Point defects in crystals that contain germanium: maximum shift of a host atom and outward shift of the neighbours

Calculations with r2SCAN in the unnamed code give the maximum shift of a host atom and outward shift of the neighbours for the 8 point defects in crystals that contain germanium in the table below.

```
crystal      crystal structure                                                      defect  max. shift of a host atom (Å)  mean outward shift of neighbours (Å)
Hf4Co7Ge6                Im-3m           Hf-on-Co antisite (6-fold site), cell of 34 atoms                           0.10                                  0.10
Ge3Sn                     P3m1           Sn-on-Ge antisite (site 5 of 6), cell of 32 atoms                           0.13                                  0.11
SrNi2Ge               P6_3/mmc                                Ni vacancy, cell of 31 atoms                           0.16                                  0.00
Si2Ge3SnN8                  Pm                  Ge vacancy (site 3 of 3), cell of 27 atoms                           0.21                                  0.05
Si4GeC3                  P-4m2                  Si vacancy (next to 4 C), cell of 31 atoms                           0.22                                  0.20
Ni2Pt2SiGe3                 Pm  Pt vacancy (next to 4 Ge, 4 Ni and 2 Si), cell of 31 atoms                           0.30                                 −0.11
SiGe2Sn                  P-4m2                                Si vacancy, cell of 31 atoms                           0.33                                 −0.28
Ge2Sn3                    R-3m                 Sn vacancy (next to 4 Sn), cell of 29 atoms                           0.61                                 −0.51
```

If we compare two crystals, the one with the larger outward shift of the neighbours will in most cases have the smaller maximum shift of a host atom. The Si vacancy in Si4GeC3 and the Hf-on-Co antisite in Hf4Co7Ge6 go against the tendency. Although the outward shift of the neighbours of the Si vacancy in Si4GeC3 is larger (0.20 Å versus 0.10 Å), its maximum shift of a host atom is larger than that of the Hf-on-Co antisite in Hf4Co7Ge6 (0.22 Å versus 0.10 Å). Averaged over the 4 crystals that contain tin, the outward shift of the neighbours is −0.16 Å, compared with 0.05 Å for the remaining crystals. Of all the crystals in the table, the Si vacancy in Si4GeC3 has the largest outward shift of the neighbours, 0.20 Å, and the Sn vacancy in Ge2Sn3 the smallest, −0.51 Å.